Computed values of effective hole mass, density and effective electron mass for crystals of space group Amm2

For 11 crystals of space group Amm2, the effective hole mass, density and effective electron mass were calculated with PBEsol, using Quantum ESPRESSO, and the results are collected in the following table.

| crystal | hole mass (mₑ) | density (g/cm³) | electron mass (mₑ) |
|---|---|---|---|
| Li4Si2PN3 | 0.88 | 1.608 | 0.3 |
| CrMoO6 | 1.48 | 3.682 | 0.9 |
| Mn2SeSO8 | 1.15 | 3.848 | 1.2 |
| AlIn3P4 | 0.19 | 4.284 | 0.1 |
| SrCaTi2O6 | 1.23 | 4.546 | 0.6 |
| VIn2PO8 | 1.65 | 4.754 | 0.5 |
| MgZn2CdO4 | 0.48 | 5.135 | 0.2 |
| BaSrZn2S2O2 | 0.64 | 5.197 | 0.4 |
| MgZnCd2O4 | 0.25 | 5.667 | 0.1 |
| TaVIn2O8 | 1.67 | 5.796 | 2.6 |
| SiPbO3 | 0.33 | 7.502 | 0.2 |

If the crystals are sorted by density, the values of effective electron mass show no recognisable trend. Averaged over the 3 crystals that contain phosphorus, the density comes to 3.549 g/cm³, against 5.172 g/cm³ for the crystals that do not. The density ranges from 1.608 g/cm³ for Li4Si2PN3 to 7.502 g/cm³ for SiPbO3.